Calculated band gap and formation energy of crystals of space group R-3m that contain oxygen

For 14 crystals of space group R-3m that contain oxygen, the table gives the band gap and formation energy as calculated with r2SCAN in VASP. The mean atomic mass needs no calculation, since the formula fixes it.

```
crystal	mean atomic mass (u)	band gap (eV)	formation energy (eV/atom)
Y4Hf3SnO14	56.1	4.21	-3.68
Mg3Zn2O5	28.4	3.64	-2.45
ScAgO2	46.2	2.52	-2.53
SnCO4	32.5	2.36	-0.95
Sr3Mn2O8	38.5	1.57	-2.56
Al2CO	20.5	1.22	-1.49
YAl2CNO	30.8	0.56	-1.78
Mg4Cu3O7	28.6	0.00	-1.97
Co4Cu3PtO8	46.8	0.00	-1.09
MnPtO2	70.5	0.00	-1.41
CaPd4O8	45.7	0.00	-0.88
MgPd4O8	44.5	0.00	-0.79
CuPdO2	50.5	0.00	-0.57
Cu2H3IO3	33.9	0.00	-0.76
```

Most crystals that have a higher formation energy show a smaller band gap. One departure is seen for SnCO4, whose formation energy of −0.95 eV/atom is higher than the −1.97 eV/atom of Mg4Cu3O7, while its band gap of 2.36 eV is larger than the 0.00 eV of Mg4Cu3O7. CuPdO2 shows the highest formation energy in the table, at −0.57 eV/atom, while Y4Hf3SnO14 has the lowest, at −3.68 eV/atom.